**Summary of maximum shift of a host atom and maximum gap near the Fermi level for hydrogen interstitials**

The table below gives the calculated maximum shift of a host atom and maximum gap near the Fermi level of 13 hydrogen interstitials, obtained with PBE+D3(BJ) in VASP.

| crystal | crystal structure | defect | max. shift of a host atom (Å) | max. gap near the Fermi level (eV) |
|---|---|---|---|---|
| SbOF | Pnma | H interstitial, cell of 25 atoms | 1.329 | 1.990 |
| CdHgI4 | P-4m2 | H interstitial, cell of 25 atoms | 0.283 | 1.403 |
| HgO | P3_121 | H interstitial, cell of 25 atoms | 0.281 | 0.714 |
| LaIO | P4/nmm | H interstitial, cell of 25 atoms | 0.197 | 3.142 |
| HfSe2 | CdI2 type | H interstitial, cell of 28 atoms | 0.184 | 0.223 |
| BiTeI | P3m1 | H interstitial, cell of 28 atoms | 0.157 | 0.598 |
| HfS2 | CdI2 type | H interstitial, +3% biaxial strain in the (0001) plane, cell of 28 atoms | 0.141 | 1.050 |
| HfSeS | P3m1 | H interstitial, cell of 28 atoms | 0.123 | 0.531 |
| W2SeS3 | P3m1 | H interstitial, cell of 25 atoms | 0.089 | 0.518 |
| W2Se3S | P3m1 | H interstitial, cell of 25 atoms | 0.085 | 0.496 |
| W2Mo2TeSe7 | P3m1 | H interstitial, cell of 37 atoms | 0.063 | 0.338 |
| WMoSe4 | P-6m2 | H interstitial, cell of 25 atoms | 0.055 | 0.516 |
| Mo2TeSe3 | P3m1 | H interstitial, cell of 25 atoms | 0.041 | 0.371 |

In most cases a crystal with a larger maximum gap near the Fermi level also has a larger maximum shift of a host atom. Not every pair fits. The H interstitial in W2SeS3 has a maximum gap near the Fermi level of 0.518 eV and the H interstitial in HfSe2 one of 0.223 eV, yet the maximum shift of a host atom of the H interstitial in W2SeS3 (0.089 Å) is smaller than that of the H interstitial in HfSe2 (0.184 Å).